Calculated with PET-MAD-S 1.6 in UPET 0.3.1: surface energy and mean nearest-neighbour distance for 13 films with (110) faces.

```
crystal	crystal structure	film	surface energy (J/m²)	mean nearest-neighbour distance (Å)
ScCd(110)	CsCl type	9.9 Å	1.24	3.0384
WAs2(110)	C2/m	6.2 Å	1.19	2.5535
Zr2Cu(110)	I4/mmm	9.0 Å	1.87	2.7509
Nb3W(110)	Fm-3m	6.9 Å	2.50	2.7641
W6C5(110)	C2/m	8.7 Å	2.36	2.0327
MoN(110)	I4/mmm	6.0 Å	2.11	2.0143
GaP(110)	zinc blende	3.9 Å	0.71	2.2883
BaTe(110)	rock salt	10.0 Å	0.57	3.3856
NbCoO4(110)	C2/m	7.2 Å	0.99	1.8472
GaCuSe2(110)	I-42d	7.9 Å	0.43	2.3623
MoC(110)	zinc blende	11.5 Å	1.66	1.9852
CdSe(110)	zinc blende	13.2 Å	0.36	2.6122
CoSi2(110)	fluorite	5.6 Å	1.84	2.2727
```

Of all entries, BaTe(110) has the largest mean nearest-neighbour distance, 3.3856 Å, and NbCoO4(110) the smallest mean nearest-neighbour distance, 1.8472 Å. Surface energy and mean nearest-neighbour distance are not clearly related here.